The values of band gaps shown here for 10 crystals of space group R3m were obtained from calculations with B3LYP, run in VASP. Structural relaxation was carried out in advance with PBEsol, and the values were calculated for those structures. The mean atomic mass depends only on the formula of a crystal and is therefore not part of the calculated results.

| crystal | mean atomic mass (u) | band gap (eV) |
|---|---|---|
| Mg5Se2S3 | 37.56 | 4.26 |
| Al3InSb4 | 85.35 | 1.82 |
| Zn4PbSe5 | 86.36 | 1.69 |
| Al3InP4 | 39.96 | 2.48 |
| Au2IBr | 150.19 | 0.74 |
| Cd2SnPb2S5 | 91.82 | 1.51 |
| AlGaIn2N4 | 47.80 | 1.80 |
| CuTeCN | 54.29 | 2.70 |
| Al3InAs4 | 61.93 | 2.11 |
| ScZnInO4 | 41.31 | 3.80 |

Of all the entries, Mg5Se2S3 reaches the largest band gap and Au2IBr the smallest, with 4.26 eV and 0.74 eV respectively. In most pairs of crystals, the one with the larger band gap has the lower mean atomic mass. A departure from this pattern is seen for Al3InAs4 and AlGaIn2N4. Their band gaps are 2.11 eV and 1.80 eV, so Al3InAs4 has the larger band gap, but the mean atomic masses are 61.93 u and 47.80 u, so the mean atomic mass of Al3InAs4 is higher. The series Al3InP4 2.48 eV, Al3InAs4 2.11 eV, Al3InSb4 1.82 eV differs in a single element, taken from successive rows of one group, and its band gap drops with every step. It should be kept in mind that these calculations say nothing about whether each crystal can actually be made. Some of them are known only on paper.